The table holds electron affinity, ionisation energy, mean nearest-neighbour distance and band gap for 13 films that contain chlorine. The values come from PBEsol calculations run in GPAW.

| crystal | crystal structure | film | electron affinity (eV) | ionisation energy (eV) | mean nearest-neighbour distance (Å) | band gap (eV) |
|---|---|---|---|---|---|---|
| Li4BrCl3(010) | C2/m | 5.5 Å | 1.799 | 6.1 | 2.48 | 4.34 |
| Na3Li3I2Cl4(110) | P2/m | 6.9 Å | 2.045 | 6.1 | 2.48 | 4.07 |
| RbGeCl3(100) | P2_1/m | 16.4 Å | 2.165 | 5.8 | 2.52 | 3.66 |
| Rb2LiRhCl6(10-10) | P-3m1 | 11.9 Å | 3.520 | 5.2 | 2.55 | 1.68 |
| Rb2TiCl6(111) | Fm-3m | 22.8 Å | 4.468 | 6.6 | 2.59 | 2.15 |
| Cs2TiCl6(111) | Fm-3m | 5.9 Å | 4.279 | 6.7 | 2.60 | 2.38 |
| CaCl2(010) | Pnnm | 9.6 Å | 2.536 | 7.8 | 2.67 | 5.28 |
| Cs2SnCl6(110) | Fm-3m | 7.3 Å | 4.268 | 7.2 | 2.68 | 2.92 |
| CsICl2(10-10) | R-3m | 7.2 Å | 3.764 | 5.9 | 2.77 | 2.14 |
| PbCl2(110) | fluorite | 7.3 Å | 3.437 | 6.4 | 2.91 | 3.00 |
| BaSrCl4(101) | P4/mmm | 12.3 Å | 1.969 | 7.1 | 3.02 | 5.15 |
| CsRbCl2(110) | P4/mmm | 13.5 Å | 1.168 | 5.8 | 3.30 | 4.61 |
| CsCl(110) | rock salt | 12.2 Å | 1.252 | 5.5 | 3.37 | 4.26 |

Sorting by electron affinity gives no recognisable order in mean nearest-neighbour distance.